### Crystals that contain cadmium: computed formation energies

We look at 11 crystals that contain cadmium in this table. The formation energies were calculated with PBEsol, using VASP 6.6.1. No calculation is behind the mean atomic mass. You can read it off the formula.

| crystal | formation energy (eV/atom) | mean atomic mass (u) |
|---|---|---|
| CdCu2PbTe4 (I-42m) | −0.1168 | 119.6 |
| CdAg2Sn (Heusler) | 0.0374 | 111.7 |
| MgCdSi4Sn2O12 (C2) | −2.3693 | 33.9 |
| CdPb3 (Cu3Au type) | 0.0400 | 183.5 |
| RbCd6Au4 (P-6m2) | −0.1692 | 140.7 |
| Sc4CdPb (P-6m2) | −0.3204 | 83.2 |
| LiCd5O3F5 (R3m) | −1.7244 | 50.9 |
| Cd3Hg3Te3SeS2 (Cm) | −0.2715 | 122.1 |
| MgZn4CdO6 (R3) | −1.6042 | 41.2 |
| CdSe4S (Pmn2_1) | 0.0115 | 76.7 |
| Ca2AlCd2As (P-6) | −0.5152 | 67.8 |

Of all crystals here, CdPb3 has the highest formation energy: 0.0400 eV/atom. MgCdSi4Sn2O12 has the lowest formation energy: −2.3693 eV/atom. In most cases a higher mean atomic mass goes with a higher formation energy. RbCd6Au4 and CdAg2Sn break the pattern. RbCd6Au4 has the higher mean atomic mass, at 140.7 u against 111.7 u. Its formation energy, −0.1692 eV/atom, is lower than the 0.0374 eV/atom of CdAg2Sn. The 3 crystals that contain oxygen have a mean formation energy of −1.8993 eV/atom. For the others the mean is −0.1630 eV/atom.